### Results for crystals that contain chromium: net spin moments per atom

The table covers 12 crystals that contain chromium. Their net spin moments per atom were obtained from calculations with PBEsol in VASP 6.6.1. Geometries were taken from a prior relaxation with PBE. No calculation is involved in the mean atomic mass. It is fixed by the formula.

```json
[
  {"crystal": "Cr3Se4 (C2/m)", "net moment per atom (μB)": 1.42, "mean atomic mass (u)": 67.4},
  {"crystal": "CrFeNi3Pt3 (P-4m2)", "net moment per atom (μB)": 1.00, "mean atomic mass (u)": 108.6},
  {"crystal": "Cr2F5 (C2/c)", "net moment per atom (μB)": 1.00, "mean atomic mass (u)": 28.4},
  {"crystal": "Cr3WO8 (Pm)", "net moment per atom (μB)": 0.62, "mean atomic mass (u)": 39.0},
  {"crystal": "NaCrTeS4 (P2/m)", "net moment per atom (μB)": 0.43, "mean atomic mass (u)": 47.3},
  {"crystal": "HfTi4Cr2N7 (R3m)", "net moment per atom (μB)": 0.33, "mean atomic mass (u)": 40.9},
  {"crystal": "TiCrC2 (P4/mmm)", "net moment per atom (μB)": 0.31, "mean atomic mass (u)": 31.0},
  {"crystal": "CrFe3O6 (R3)", "net moment per atom (μB)": 0.20, "mean atomic mass (u)": 31.6},
  {"crystal": "Ti6CrAlC4 (P-6m2)", "net moment per atom (μB)": 0.18, "mean atomic mass (u)": 34.5},
  {"crystal": "CrW4MoN6 (P1)", "net moment per atom (μB)": 0.17, "mean atomic mass (u)": 80.6},
  {"crystal": "Ti4CrFe2Ir (R3m)", "net moment per atom (μB)": 0.04, "mean atomic mass (u)": 68.4},
  {"crystal": "Hf2TiCrN4 (P2/m)", "net moment per atom (μB)": 0.00, "mean atomic mass (u)": 64.1}
]
```

Cr3Se4 has the largest net spin moment per atom in the table (1.42 μB), and Hf2TiCrN4 has the smallest net spin moment per atom (0.00 μB). Sorting by mean atomic mass leaves the net spin moment per atom without a recognizable pattern. For Cr3Se4 and Ti4CrFe2Ir the mean atomic mass nearly matches (67.4 u, 68.4 u), while the net spin moment per atom clearly does not (1.42 μB, 0.04 μB).